Young's modulus, Poisson's ratio and effective electron mass in a set of crystals of space group Pm-3m

The table below lists Young's modulus, Poisson's ratio and effective electron mass for 9 crystals of space group Pm-3m, all calculated with PBEsol in VASP 6.6.1.

```
crystal  Young's modulus (GPa)  Poisson's ratio  electron mass (mₑ)
KLi3Br4                   32.7             0.26                0.36
CsK3H4                    22.9             0.21                0.51
Rb3KCl4                   22.3             0.28                0.43
CsK3F4                    38.4             0.29                0.50
SnPb3F8                   64.2             0.36                0.68
Mg3NiO4                  286.2             0.23                1.28
CsK3I4                    14.0             0.30                0.34
BaCd3F8                   62.0             0.39                0.43
CsNa3I4                   16.2             0.30                0.30
```

- By and large, the effective electron mass is larger for crystals whose Young's modulus is higher.
- Not every crystal follows the trend. For BaCd3F8 the Young's modulus is 62.0 GPa, higher than the 22.9 GPa of CsK3H4, and still its effective electron mass (0.43 mₑ) is smaller than that of CsK3H4 (0.51 mₑ).
- Of all entries, Mg3NiO4 shows the largest effective electron mass, 1.28 mₑ, and CsNa3I4 the smallest, 0.30 mₑ.